For 14 crystals that contain yttrium, the volume per atom and formation energy given here were calculated with SevenNet-0, using SevenNet.

| crystal | structure | volume per atom (Å³) | formation energy (eV/atom) |
|---|---|---|---|
| ThY | CsCl type | 32.09 | 0.130 |
| YCu3Te3 | R-3 | 24.00 | -0.535 |
| YAlS3 | Imma | 20.30 | -1.430 |
| LaYO3 | C2/m | 15.33 | -3.472 |
| Y2HfSiO7 | Cm | 14.88 | -3.385 |
| SrYCuAgO5 | P4mm | 13.88 | -1.711 |
| Y3ScIn4O12 | R3 | 13.77 | -2.558 |
| Y2Zr2O7 | Fd-3m | 13.55 | -3.440 |
| Y3AlO6 | Cmc2_1 | 13.41 | -3.461 |
| YSc3In4O12 | R3 | 13.03 | -2.551 |
| YSc2InN4 | P4/mmm | 12.85 | -1.324 |
| YSc3Ga3In2N9 | P31m | 11.70 | -0.778 |
| YAl2N3 | Immm | 10.88 | -1.184 |
| LuYAl2O6 | P4/mmm | 10.08 | -3.199 |

For this set of crystals, knowing the volume per atom gives little indication of the formation energy. At the upper end of the formation energy values stands ThY, with 0.130 eV/atom. At the lower end stands LaYO3, with -3.472 eV/atom. Of the crystals listed, 8 contain oxygen. Their formation energy averages -2.972 eV/atom, while the remaining crystals average -0.854 eV/atom.